This table holds calculated volume per atom and density for 16 crystals that contain phosphorus, obtained with PBE in VASP. The mean atomic mass was derived from the formula rather than computed.

```
crystal              mean atomic mass (u)  volume per atom (Å³)  density (g/cm³)
PC3 (Pm-3n)                            17                  8.29              3.4
P3N2 (R-3m)                            24                 10.32              3.9
Al3P2 (R-3m)                           29                 17.32              2.7
Ca2TiSiP4 (P-42m)                      35                 25.63              2.3
Ga4PN3 (P-43m)                         44                 13.83              5.3
Ga2P3 (R-3m)                           46                 17.34              4.4
ScAlSbP3 (P-6m2)                       48                 20.58              3.9
GaP (C222)                             50                 18.97              4.4
Ga5InP6 (P4/mmm)                       54                 17.96              5.0
Ga3AsP2 (P1)                           58                 21.79              4.4
GaIn2P3 (I4/mmm)                       65                 20.05              5.4
Ga4As3P (Pmm2)                         67                 22.99              4.8
GaIn3P4 (P-43m)                        67                 24.99              4.5
Sn3P2 (R-3m)                           84                 24.47              5.7
Bi3P2 (R-3c)                          138                 29.13              7.9
Pb2P (antifluorite)                   148                 30.13              8.2
```

For density, the extremes were Pb2P at 8.2 g/cm³ and Ca2TiSiP4 at 2.3 g/cm³. Crystals with a higher density mostly had a higher mean atomic mass as well. One exception was Ga4PN3: its density was higher than that of Ga3AsP2 (5.3 g/cm³ against 4.4 g/cm³), yet its mean atomic mass was lower (44 u against 58 u). Ga3AsP2 was less dense than Ga4PN3 although its atoms were heavier, because they took up more room (21.79 Å³ per atom against 13.83 Å³).